The table lists band gap and mean nearest-neighbour distance for 6 single layers. We compute all values with PBEsol in GPAW.

```
crystal,band gap (eV),mean nearest-neighbour distance (Å)
RbF,4.9,2.749
Hf4SeS7,0.9,2.540
Ga4In2Te2Se3S,1.8,2.483
GaBiS3,1.3,2.463
ReW2Se3S3,0.0,2.431
V2GeO2,0.0,1.917
```

The mean nearest-neighbour distance and the band gap tend to rise together here: a larger mean nearest-neighbour distance usually comes with a larger band gap. Hf4SeS7 and Ga4In2Te2Se3S do not fit the tendency. With the larger mean nearest-neighbour distance (2.540 Å against 2.483 Å), Hf4SeS7 still has the smaller band gap (0.9 eV against 1.8 eV). For the mean nearest-neighbour distance, RbF leads the table with 2.749 Å, and V2GeO2 comes last with 1.917 Å.